Substitution energy, density of states near the Fermi level and change in volume per atom of tantalum-doped crystals

Below are the substitution energy, density of states near the Fermi level and change in volume per atom for 15 tantalum-doped crystals, calculated with PBEsol as implemented in VASP.

```
crystal  crystal structure                                                               defect  substitution energy (eV)  DOS within 0.4 eV of the Fermi level (states/eV per atom)  change in volume (%)
VO2               P4_2/mnm  Ta-doped, +1.6% biaxial strain in the (001) plane, cell of 24 atoms                      -1.6                                                        0.5                 2.275
ZrVC2                 R-3m                                           Ta-doped, cell of 28 atoms                      -0.7                                                        0.4                 1.756
OsO2              P4_2/mnm                                           Ta-doped, cell of 24 atoms                      -5.2                                                        0.5                 1.403
ReW2O9                Cmmm                                           Ta-doped, cell of 24 atoms                      -1.7                                                        0.1                 1.163
TiSi                  Cmmm                                           Ta-doped, cell of 32 atoms                       0.7                                                        0.6                 0.665
Ti2Al9W             P4/mmm                                           Ta-doped, cell of 24 atoms                       0.9                                                        0.6                 0.230
NbSi3C4               P3m1                                           Ta-doped, cell of 32 atoms                      -0.2                                                        0.3                -0.039
Hf                     hcp                                           Ta-doped, cell of 36 atoms                       0.6                                                        0.9                -0.504
Hf2CO                 R-3m                                           Ta-doped, cell of 28 atoms                       1.4                                                        0.3                -0.553
ZrHf               WC type                                           Ta-doped, cell of 36 atoms                       0.6                                                        1.0                -0.571
Hf3C2N                Immm                                           Ta-doped, cell of 30 atoms                       1.0                                                        0.2                -0.732
ZrHfMo4              F-43m                                           Ta-doped, cell of 24 atoms                       0.5                                                        0.6                -0.778
ScNi2          cubic Laves                                           Ta-doped, cell of 24 atoms                       1.1                                                        0.8                -0.853
ScAl             CsCl type                                           Ta-doped, cell of 32 atoms                       1.5                                                        0.6                -1.054
HfB2                P6/mmm                                           Ta-doped, cell of 24 atoms                       1.0                                                        0.1                -1.064
```

- On the whole, a larger change in volume per atom goes along with a lower substitution energy in this set.
- The trend breaks for Ta-doped Ti2Al9W relative to Ta-doped ZrHfMo4, where a larger change in volume per atom (0.230 % rather than -0.778 %) comes with a substitution energy that is higher, namely 0.9 eV rather than 0.5 eV.
- The substitution energy spans from -5.2 eV for Ta-doped OsO2 up to 1.5 eV for Ta-doped ScAl.
- Splitting the table, the 4 crystals that contain oxygen come to a mean substitution energy of -1.8 eV, and the others to 0.6 eV.